# Mean nearest-neighbour distance and work function for a set of films with (110) faces

Listed here are the mean nearest-neighbour distance and work function of 9 films with (110) faces, as obtained from PBE calculations run in GPAW.

| crystal | crystal structure | film | mean nearest-neighbour distance (Å) | work function (eV) |
|---|---|---|---|---|
| CoMoSi(110) | half-Heusler | 9.8 Å | 2.3361 | 4.66 |
| TiMoSi4(110) | F222 | 8.2 Å | 2.4949 | 4.24 |
| MoSiGe(110) | I4mm | 9.3 Å | 2.5713 | 4.24 |
| MnAlAu2(110) | Heusler | 4.5 Å | 2.7391 | 4.54 |
| Fe3Ru2(110) | – | 10 Å, Ru at the surface | 2.4497 | 5.14 |
| ZnO(110) | rock salt | 9.2 Å | 2.0628 | 5.22 |
| In(110) | bcc | 10.8 Å | 3.2306 | 3.74 |
| CuSn4(110) | Ccce | 8.5 Å | 2.7045 | 4.04 |
| Cs2Ni3Se4(110) | Fmmm | 5.4 Å | 2.5654 | 2.90 |

No crystal in the table exceeds the work function of ZnO(110), which is 5.22 eV, and none falls below that of Cs2Ni3Se4(110), which is 2.90 eV. In most cases, the crystals with a larger work function are those with a smaller mean nearest-neighbour distance. The tendency does not hold for MnAlAu2(110) and Cs2Ni3Se4(110). With 4.54 eV against 2.90 eV, MnAlAu2(110) has the larger work function, but with 2.7391 Å against 2.5654 Å, its mean nearest-neighbour distance is larger.